### Calculated defect formation energy and gap between filled and empty levels of point defects in crystals that contain tin

The table lists the defect formation energy and gap between filled and empty levels of 15 point defects in crystals that contain tin, all calculated with PBE in GPAW 26.7.0.

```
crystal	crystal structure	defect	defect formation energy (eV)	gap between filled and empty levels (eV)
Si3Ge2Sn	Imm2	Ge vacancy (next to 2 Ge and 2 Sn), cell of 29 atoms	1.47	0.000
Si3Ge10Sn3	Imm2	Ge-on-Sn antisite (next to 2 Ge and 2 Si), cell of 32 atoms	-0.03	0.000
Mg4Si3SnN8	C2	Mg vacancy (site 3 of 3), cell of 31 atoms	5.98	0.000
SnS2	Fd-3m	S vacancy, cell of 23 atoms	1.37	0.496
SiGe2Sn	P-4m2	Si-on-Ge antisite, cell of 32 atoms	0.12	0.000
Si3GeSn4O16	Imm2	O vacancy (site 5 of 8), cell of 23 atoms	3.72	2.357
Sn4Pb2Se3S3	Pm	Sn vacancy (site 4 of 4), cell of 23 atoms	1.04	0.000
Ge3SnO8	Cmmm	Ge vacancy (site 1 of 2), cell of 23 atoms	10.76	0.000
Ge3Sn3N8	P-6	Sn vacancy, cell of 27 atoms	7.68	0.067
SiSnC2	P3m1	C-on-Si antisite (site 1 of 3), cell of 36 atoms	4.79	0.999
Si2SnC3	Cm	C-on-Si antisite (site 3 of 4), cell of 24 atoms	4.86	0.539
Ba2ZrSnO6	Fm-3m	Sn-on-Zr antisite, cell of 40 atoms	5.80	2.608
MgCdSn2O6	R3	Mg-on-Cd antisite, cell of 40 atoms	-3.03	1.724
Si7Ge6Sn	R3m	Si vacancy (site 7 of 7), cell of 41 atoms	2.37	0.000
HfSn3O8	P2/m	O vacancy (site 2 of 4), cell of 23 atoms	3.99	0.874
```

Of the entries, 5 contain oxygen, and their mean gap between filled and empty levels is 1.513 eV, compared with 0.210 eV for the remaining crystals. No clear link between the defect formation energy and the gap between filled and empty levels appears among these crystals. Here every defect is neutral, and atoms are exchanged with the pure elements when the energies are computed.